We ran WC calculations in GPAW 26.7.0 for 10 crystals of space group P-3m1, and the table shows the resulting minimum direct gap and effective hole mass.

| crystal | minimum direct gap (eV) | hole mass (mₑ) |
|---|---|---|
| SrAg2Se2 | 0.39 | 0.16 |
| SrAg2S2 | 0.70 | 0.31 |
| SrAg2Te2 | 0.79 | 0.18 |
| BaMg2P2 | 1.67 | 0.32 |
| Mg3P2 | 1.76 | 0.30 |
| Sr3SeO2 | 1.82 | 0.59 |
| Cd2HgF6 | 1.95 | 2.78 |
| Ca2MgTe3 | 2.40 | 0.33 |
| Ca2MgSe3 | 2.71 | 0.40 |
| Ca2MgS3 | 3.23 | 0.51 |

Crystals with a larger minimum direct gap tend to have a larger effective hole mass as well, though not in every case. An example that goes the other way: the minimum direct gap of Ca2MgTe3 (2.40 eV) is larger than that of Sr3SeO2 (1.82 eV), and still Ca2MgTe3 has a smaller effective hole mass, 0.33 mₑ compared with 0.59 mₑ. Ca2MgSe3 and Cd2HgF6 form another exception. The minimum direct gap of Ca2MgSe3 is 2.71 eV and that of Cd2HgF6 is 1.95 eV, so Ca2MgSe3 has the larger minimum direct gap of the two. Its effective hole mass, however, is smaller: 0.40 mₑ for Ca2MgSe3 against 2.78 mₑ for Cd2HgF6. Along SrAg2S2 0.70 eV, SrAg2Se2 0.39 eV, SrAg2Te2 0.79 eV, where one element descends its group, the minimum direct gap changes direction rather than moving steadily. The 3 crystals that contain silver have a mean minimum direct gap of 0.63 eV. The others average 2.22 eV.